For 9 crystals of space group R3c that contain oxygen, band gaps were calculated with LDA, using FLEUR. The results are tabulated below. All structures were relaxed with PBE before these calculations. Atomic masses were taken from the formulas. They are not calculation output. LDA usually underestimates band gaps compared with measurement.

| crystal | mean atomic mass (u) | band gap (eV) |
|---|---|---|
| LuAlO3 | 50 | 4.85 |
| ScAlO3 | 24 | 4.58 |
| AlInO3 | 38 | 2.19 |
| GaInO3 | 47 | 1.35 |
| CrGaO3 | 34 | 1.22 |
| CrInO3 | 43 | 0.52 |
| TiRuO3 | 39 | 0.37 |
| TiAlO3 | 25 | 0.00 |
| TiIrO3 | 58 | 0.00 |

Within these crystals, mean atomic mass says little about band gap. Mean band gap: 0.12 eV for the 3 crystals that contain titanium, 2.45 eV for the rest.